Collected below are 19 films with (110) faces and their density of states near the Fermi level and maximum atomic spin moment, each value the result of an LDA calculation in VASP. These values rest on structures that had already been relaxed with a different method, PBEsol.

```
crystal        crystal structure                     film  DOS within 0.2 eV of the Fermi level (states/eV per atom)  max. spin moment of an atom (μB)
FeRh(110)              CsCl type                    6.3 Å                                                      1.142                              3.10
MnCdCoSi(110)               P4mm                    3.9 Å                                                      1.206                              2.99
Fe2CoNi(110)              P4/mmm                    4.1 Å                                                      0.939                              2.81
Fe2Ni(110)                  Cmme                    5.8 Å                                                      1.367                              2.72
MnAl2Fe(110)              P4/mmm                    8.1 Å                                                      1.000                              2.62
Fe3Si(110)                 Fm-3m                    7.8 Å                                                      0.991                              2.48
GaFe3(110)                 Fm-3m                    8.0 Å                                                      0.983                              2.41
TiCrN2(110)               P4/mmm                    8.3 Å                                                      0.721                              2.32
CoNi(110)                 P4/mmm                    3.4 Å                                                      1.536                              1.78
AlFe(110)              CsCl type                   10.1 Å                                                      1.073                              1.67
Al2CoRu(110)              P4/mmm                    4.1 Å                                                      1.411                              0.76
LaCeMg2(110)             Heusler                    5.4 Å                                                      3.455                              0.60
NiCu(110)                 P4/mmm                    3.5 Å                                                      1.853                              0.44
CoSi(110)              CsCl type                   11.7 Å                                                      0.776                              0.40
AlCoCuW(110)                P4mm                    7.9 Å                                                      0.875                              0.39
CoRu(110)                 P4/mmm                   10.8 Å                                                      1.661                              0.39
TiTa2(110)                     –  14 Å, Ti at the surface                                                      1.847                              0.00
V2MnFe(110)               P4/mmm                    8.0 Å                                                      0.951                              0.00
Nb2CoRh(110)                   –   8 Å, Co at the surface                                                      1.557                              0.00
```

For maximum atomic spin moment, the 8 crystals that contain iron average 2.23 μB, against 0.92 μB for the others. Knowing the maximum atomic spin moment of a crystal here says little about its density of states near the Fermi level.